Included here are 11 crystals of space group I4/m, each with its density of states near the Fermi level and elastic constant C12. The calculations were carried out in the unnamed plane-wave code at the PBEsol level.

```
crystal,DOS within 0.2 eV of the Fermi level (states/eV per atom),C12 (GPa)
Nb5CN4,0.4,207.76
Cu4W,0.7,170.44
ZrTi4N5,0.4,153.92
HfTi4N4,0.5,123.21
Sr2TiNbO6,0.2,111.09
BaPt4Si4,0.3,110.81
ThAl4C4,0.1,95.92
Hf5Se4,0.5,61.25
Sc5As4Se,0.2,47.92
Sc5GeTe4,0.6,41.36
Sn4S5,0.4,29.31
```

Sorting by elastic constant C12 does not bring the values of density of states near the Fermi level into any recognisable order. Cu4W has the highest density of states near the Fermi level of all entries, at 0.7 states/eV per atom. At the other end is ThAl4C4, with 0.1 states/eV per atom.